Density and lattice parameter a of crystals of space group I4/mcm that contain tin: calculated values

The following table holds the density and lattice parameter a of 8 crystals of space group I4/mcm that contain tin. The values come from calculations in VASP 6.6.1 with PBEsol.

| crystal | density (g/cm³) | a (Å) |
|---|---|---|
| BaSnO3 | 7.1 | 5.847 |
| SrSnO3 | 6.4 | 5.670 |
| CuSn2 | 8.2 | 6.655 |
| Th2Sn | 10.7 | 7.618 |
| MnSn2 | 8.6 | 6.505 |
| SnPbO3 | 9.2 | 5.696 |
| CaSnO3 | 5.5 | 5.560 |
| ZnSnO3 | 6.5 | 5.530 |

Across the table, the lattice parameter a mostly increases with the density. SnPbO3 and CuSn2 depart from this tendency. The density of SnPbO3 is higher (9.2 g/cm³ against 8.2 g/cm³), but its lattice parameter a is smaller (5.696 Å against 6.655 Å).